## Barium-doped crystals: distance to the site's neighbours and maximum gap near the Fermi level

Listed below are 10 barium-doped crystals with their distance to the site's neighbours and maximum gap near the Fermi level, as obtained from PBEsol calculations in the unnamed code.

<table>
<tr><th>crystal</th><th>crystal structure</th><th>defect</th><th>mean distance to neighbours (Å)</th><th>max. gap near the Fermi level (eV)</th></tr>
<tr><td>MgO2</td><td>Pa-3</td><td>Ba-doped, cell of 48 atoms</td><td>2.5294</td><td>3.36</td></tr>
<tr><td>ZrO2</td><td>P4_2/nmc</td><td>Ba-doped, cell of 48 atoms</td><td>2.5550</td><td>3.73</td></tr>
<tr><td>Cs3RbF4</td><td>Pm-3m</td><td>Ba-doped, cell of 32 atoms</td><td>2.5945</td><td>4.95</td></tr>
<tr><td>SrSiO3</td><td>cubic perovskite</td><td>Ba-doped, cell of 40 atoms</td><td>2.6363</td><td>2.79</td></tr>
<tr><td>PbTiO3</td><td>P4mm</td><td>Ba-doped, cell of 30 atoms</td><td>2.7511</td><td>1.80</td></tr>
<tr><td>LaN3O6</td><td>R3m</td><td>Ba-doped, cell of 50 atoms</td><td>2.7901</td><td>2.14</td></tr>
<tr><td>K4BrCl3</td><td>R-3m</td><td>Ba-doped, +1% biaxial strain in the (0001) plane, cell of 32 atoms</td><td>3.0603</td><td>4.25</td></tr>
<tr><td>Sr4Te3S</td><td>Pm-3m</td><td>Ba-doped, cell of 32 atoms</td><td>3.3130</td><td>1.67</td></tr>
<tr><td>SrGa2Te4</td><td>Cccm</td><td>Ba-doped, cell of 28 atoms</td><td>3.5050</td><td>0.26</td></tr>
<tr><td>Cs2SeBr6</td><td>Fm-3m</td><td>Ba-doped, cell of 36 atoms</td><td>3.5770</td><td>1.58</td></tr>
</table>

In general, a larger distance to the site's neighbours goes with a smaller maximum gap near the Fermi level in this table, although the relation does not hold for every pair. Against this tendency, the maximum gap near the Fermi level of Ba-doped K4BrCl3 (4.25 eV) is larger than that of Ba-doped SrSiO3 (2.79 eV), even though the distance to the site's neighbours of Ba-doped K4BrCl3 (3.0603 Å) is larger than that of Ba-doped SrSiO3 (2.6363 Å). An additional exception is observed when Ba-doped Cs3RbF4 is compared with Ba-doped MgO2. The distance to the site's neighbours of Ba-doped Cs3RbF4 is larger (2.5945 Å against 2.5294 Å), whereas its maximum gap near the Fermi level (4.95 eV) is larger than that of Ba-doped MgO2 (3.36 eV). When the table is divided into the 5 crystals that contain oxygen and the rest, mean values of the distance to the site's neighbours of 2.6524 Å and 3.2100 Å are found. Ba-doped Cs3RbF4 and Ba-doped SrSiO3 have nearly the same distance to the site's neighbours (2.5945 Å and 2.6363 Å), but clearly different values of the maximum gap near the Fermi level (4.95 eV and 2.79 eV). Among the listed crystals, the distance to the site's neighbours of Ba-doped Cs2SeBr6 is largest and that of Ba-doped MgO2 is smallest, with 3.5770 Å and 2.5294 Å respectively.